Listed below are the calculated defect formation energy, outward shift of the neighbours, maximum shift of a host atom and density of states near the Fermi level of 10 aluminium vacancies. The calculations were done with PBE in GPAW 26.7.0.

\begin{tabular}{lrrrrrr}
\hline
crystal & crystal structure & defect & defect formation energy (eV) & mean outward shift of neighbours (Å) & max. shift of a host atom (Å) & DOS within 0.4 eV of the Fermi level (states/eV per atom) \\
\hline
Na2Al2SiGe & P4mm & Al vacancy, cell of 23 atoms & 1.3 & -0.027 & 0.1 & 0.241 \\
Al10WMo & P312 & Al vacancy (site 3 of 5), cell of 35 atoms & 1.9 & -0.024 & 0.1 & 0.286 \\
BaAl4 & Immm & Al vacancy (5-fold site), −3\% biaxial strain in the (100) plane, cell of 24 atoms & 0.8 & -0.240 & 0.3 & 0.346 \\
AlCu & R-3m & Al vacancy, cell of 31 atoms & 1.1 & -0.017 & 0.1 & 0.353 \\
MgAl2 & Cmmm & Al vacancy (site 2 of 3), cell of 35 atoms & 0.7 & -0.029 & 0.2 & 0.422 \\
Zr2Al3In3 & P-4m2 & Al vacancy (next to 4 Al, 4 In and 4 Zr), cell of 31 atoms & 0.2 & -0.032 & 0.2 & 0.432 \\
Ta3Al5 & Pmmm & Al vacancy (site 3 of 4), cell of 31 atoms & 1.4 & -0.030 & 0.1 & 0.497 \\
Ti2AlC & P6\_3/mmc & Al vacancy, cell of 31 atoms & 2.9 & 0.006 & 0.0 & 0.517 \\
HfAl & P4/mmm & Al vacancy, cell of 31 atoms & 2.5 & 0.002 & 0.1 & 0.746 \\
TiAl & P4/mmm & Al vacancy, cell of 31 atoms & 1.9 & 0.004 & 0.0 & 0.935 \\
\hline
\end{tabular}

Among the crystals in the table, the Al vacancy in Ti2AlC has the highest defect formation energy (2.9 eV) and the Al vacancy in Zr2Al3In3 has the lowest defect formation energy (0.2 eV). Looking down the table, one sees that the defect formation energy mostly runs opposite to the maximum shift of a host atom: crystals with a larger maximum shift of a host atom usually have a lower defect formation energy. A comparison of the Al vacancy in BaAl4 with the Al vacancy in Zr2Al3In3 runs against this tendency: the Al vacancy in BaAl4 has a larger maximum shift of a host atom (0.3 Å against 0.2 Å), and yet its defect formation energy, 0.8 eV, is higher than the 0.2 eV of the Al vacancy in Zr2Al3In3. The energies listed are for neutral defects, where atoms are exchanged with the pure elements.